For 18 crystals of space group R3m, the mean nearest-neighbour distance and density were calculated with PET-MAD-S 1.6, using UPET, and are collected in the table. Values of mean atomic mass are taken from the formula and were not calculated.

| crystal | mean nearest-neighbour distance (Å) | density (g/cm³) | mean atomic mass (u) |
|---|---|---|---|
| TiTaC2 | 2.06 | 7.7 | 63 |
| Tl3SbTe3 | 3.05 | 7.1 | 160 |
| GeSb2Te3Se | 2.95 | 6.5 | 111 |
| MgSnBi2 | 2.87 | 6.2 | 140 |
| ScAlGa2N4 | 2.10 | 5.8 | 33 |
| MgCd3HgTe5 | 2.82 | 5.7 | 120 |
| CuGeAsTe | 2.45 | 5.7 | 85 |
| ZnCoAsBr | 2.35 | 5.6 | 70 |
| Ga3In2SbAs4 | 2.53 | 5.4 | 86 |
| Sr2ZnPt | 2.89 | 5.4 | 109 |
| In4SbAsP2 | 2.61 | 5.2 | 90 |
| BSbAsP | 2.14 | 5.1 | 60 |
| BaSrBrN | 2.84 | 4.9 | 80 |
| B2AsN | 1.72 | 4.7 | 28 |
| AlGa3TlP5 | 2.38 | 4.6 | 60 |
| Al3In2As3P2 | 2.46 | 4.1 | 60 |
| Si5Ge2SnC2 | 2.12 | 4.1 | 43 |
| ScAlO3 | 1.91 | 3.8 | 24 |

In general, the mean atomic mass is higher where the mean nearest-neighbour distance is larger. An exception is seen for Al3In2As3P2 and ZnCoAsBr: Al3In2As3P2 has the larger mean nearest-neighbour distance of the two (2.46 Å against 2.35 Å), yet its mean atomic mass is lower (60 u against 70 u). A further exception is given by GeSb2Te3Se and MgSnBi2: the mean nearest-neighbour distance of GeSb2Te3Se is larger (2.95 Å against 2.87 Å), yet its mean atomic mass is lower (111 u against 140 u).